We calculate the mean nearest-neighbour distance, formation energy and density of states near the Fermi level of 11 crystals of four elements with PBEsol in VASP 6.6.1 and collect the values in the table below.

\begin{tabular}{lrrrr}
\hline
crystal & structure & mean nearest-neighbour distance (Å) & formation energy (eV/atom) & DOS within 0.2 eV of the Fermi level (states/eV per atom) \\
\hline
MnCoNi5Pd & Pmm2 & 2.48 & 0.01 & 1.4 \\
TiVCd3Cu3 & P4mm & 2.60 & 0.17 & 0.7 \\
ScWSiGe & Pmc2\_1 & 2.57 & -0.29 & 0.6 \\
CuPd5As2P2 & Fmm2 & 2.37 & -0.20 & 0.6 \\
Na3Zr3In2C2 & P-4m2 & 2.46 & 0.12 & 0.6 \\
Ti2VCN2 & P3m1 & 2.08 & -1.43 & 0.4 \\
Hf4Sn2CN & P-3m1 & 2.44 & -1.03 & 0.4 \\
ZrTaPd2Si4 & Pm & 2.51 & -0.48 & 0.3 \\
Sr2HfTaO6 & C2/m & 2.13 & -3.23 & 0.2 \\
Li2SnPbO4 & P-6m2 & 2.11 & -1.50 & 0.1 \\
Ta2WCN2 & Pm & 2.07 & -0.77 & 0.1 \\
\hline
\end{tabular}

The 3 crystals that contain tantalum have a mean density of states near the Fermi level of 0.2 states/eV per atom, the others one of 0.6 states/eV per atom. In most pairs of crystals, the one with the higher density of states near the Fermi level also has the higher formation energy. Compare Ti2VCN2 with Ta2WCN2: Ti2VCN2 has the higher density of states near the Fermi level (0.4 states/eV per atom versus 0.1 states/eV per atom) but the lower formation energy (-1.43 eV/atom versus -0.77 eV/atom).